Crystals of three elements: band gaps

The band gaps given here for 10 crystals of three elements are calculated values (HSE06, the unnamed code). All crystal structures were relaxed beforehand with PBE. The mean atomic mass in the table is determined by the composition alone and is not an output of the calculations.

```
crystal,mean atomic mass (u),band gap (eV)
LaTaO4 (P-4m2),63.98,3.6
ScTaO4 (P-4m2),48.32,4.1
TaAlO4 (P1),45.32,5.2
Zr2GeO6 (Immm),39.01,2.0
WSO6 (P4mm),38.99,2.8
Sn2CO6 (C222),38.38,3.3
TiZnO3 (Pna2_1),32.25,4.5
MgAl2S4 (spinel),29.50,3.5
Sc2CN (P4/mmm),28.98,0.0
Si5GeN8 (Pm),23.22,5.4
```

With 5.4 eV, the band gap of Si5GeN8 is the largest in the set. With 0.0 eV, that of Sc2CN is the smallest. The data give no indication of a systematic dependence of the mean atomic mass on the band gap.